In the table below are the longitudinal speed of sound and elastic constant C44 of 9 crystals that contain lanthanum. These values were not taken from elsewhere but calculated by us with PET-OMat-S in UPET 0.3.1.

| crystal | structure | longitudinal speed of sound (km/s) | C44 (GPa) |
|---|---|---|---|
| La3Ni2 | R-3 | 2.7 | 6.98 |
| NaLaSbI | P4/mmm | 3.5 | 10.50 |
| LaY2 | P-6m2 | 3.2 | 15.50 |
| LaNiBi | half-Heusler | 3.6 | 25.67 |
| LaMg2Ge2 | P-3m1 | 4.3 | 27.41 |
| La2Al3Fe | R-3m | 4.8 | 41.82 |
| La2TiVO6 | Fm-3m | 6.4 | 42.10 |
| LaAl2BiO6 | R3 | 6.2 | 86.85 |
| La2AlCoO6 | P4/mmm | 6.9 | 113.79 |

On the whole, crystals with a higher elastic constant C44 also tend to have a higher longitudinal speed of sound, although the trend is not without exceptions. This tendency does not hold everywhere. LaY2 has a higher elastic constant C44 than NaLaSbI (15.50 GPa against 10.50 GPa), yet its longitudinal speed of sound of 3.2 km/s is lower than the 3.5 km/s of NaLaSbI. Calculations of this kind do not show whether all of these crystals can actually be made, and some of them exist only on paper.